Below are distance to the site's neighbours, change in volume per atom and density of states near the Fermi level for 8 point defects in crystals that contain nitrogen. The values come from r2SCAN calculations run in VASP 6.6.1.

\begin{tabular}{lrrrrr}
\hline
crystal & crystal structure & defect & mean distance to neighbours (Å) & change in volume (\%) & DOS within 0.4 eV of the Fermi level (states/eV per atom) \\
\hline
Zr2InN & P6\_3/mmc & 12.5\% P & 2.4452 & 2.89 & 0.398 \\
Ti2CN & Cmmm & 6.25\% Sn & 2.1885 & 2.02 & 0.288 \\
Y8C3N & R-3m & 12.5\% Hf & 2.1971 & -4.28 & 0.707 \\
NbWCN & Pmma & 25\% Mo & 2.2168 & -0.06 & 0.232 \\
Mo2AlN & P6\_3/mmc & 25\% P & 2.4887 & 3.98 & 0.578 \\
Zr3HfN4 & Imm2 & 25\% Cl & 2.5567 & 12.84 & 0.370 \\
TaNbCN & P-6 & 11.1\% P & 2.3984 & 2.32 & 0.253 \\
Zr3CN2 & P-6m2 & B-doped, cell of 36 atoms & 2.3536 & 0.63 & 0.251 \\
\hline
\end{tabular}

Zr3HfN4 with 25% Cl has the largest distance to the site's neighbours in the table, 2.5567 Å. Ti2CN with 6.25% Sn has the smallest, 2.1885 Å. Distance to the site's neighbours and change in volume per atom tend to rise together. A larger distance to the site's neighbours usually comes with a larger change in volume per atom. Against the trend, NbWCN with 25% Mo has a larger distance to the site's neighbours than Ti2CN with 6.25% Sn, 2.2168 Å against 2.1885 Å, and a change in volume per atom that is smaller, -0.06 % against 2.02 %. Averaged over the 5 crystals that contain carbon, the distance to the site's neighbours comes to 2.2709 Å. Over the others it comes to 2.4969 Å.